**Density and mean nearest-neighbour distance for a set of crystals of space group Pmm2**

We consider 16 crystals of space group Pmm2. Their density and mean nearest-neighbour distance, given in the table, are results of PBE calculations carried out in VASP. The mean atomic mass in the table is not a result of the calculations. It follows directly from the chemical formula.

| crystal | mean atomic mass (u) | density (g/cm³) | mean nearest-neighbour distance (Å) |
|---|---|---|---|
| GaAlN2 | 31.18 | 4.6 | 1.922 |
| Zr2HfNbO8 | 48.49 | 7.2 | 2.065 |
| ZrHfPb2O6 | 78.01 | 8.8 | 2.149 |
| KSn2BiO6 | 58.15 | 6.8 | 2.167 |
| Mg3Mn2Cd3O8 | 40.50 | 5.8 | 2.178 |
| TaNbN2 | 75.47 | 11.5 | 2.228 |
| Ta2S5 | 74.60 | 5.4 | 2.353 |
| PtIrSi2 | 110.87 | 12.9 | 2.448 |
| Ta3NbSe10 | 101.82 | 6.4 | 2.483 |
| Zr3Hf2Ti3Si8 | 62.43 | 6.1 | 2.656 |
| MgSnSeS | 63.51 | 4.3 | 2.665 |
| TaNbSi2 | 82.51 | 8.5 | 2.666 |
| LiZrNbAg | 74.73 | 6.8 | 2.692 |
| ZrHfAlAsTe2 | 104.47 | 7.5 | 2.832 |
| Lu2Al3In3 | 96.92 | 7.5 | 2.992 |
| Zr4Hf3Sn | 127.38 | 9.3 | 3.133 |

The density ranges from 4.3 g/cm³ for MgSnSeS to 12.9 g/cm³ for PtIrSi2. A higher mean atomic mass is generally accompanied by a higher density in this table. The tendency does not hold in every case. Compare ZrHfAlAsTe2 and TaNbN2: the former has the higher mean atomic mass (104.47 u against 75.47 u), but its density is lower (7.5 g/cm³ against 11.5 g/cm³). Density is the mean atomic mass divided by the volume per atom. For ZrHfAlAsTe2 the mean atomic mass is larger than for TaNbN2, but the volume per atom is also larger, 23.1 Å³ against 10.9 Å³, and by enough to make ZrHfAlAsTe2 the less dense crystal. Averaged over the 3 crystals that contain silicon, the density is 9.2 g/cm³. For the remaining crystals the mean is 7.1 g/cm³.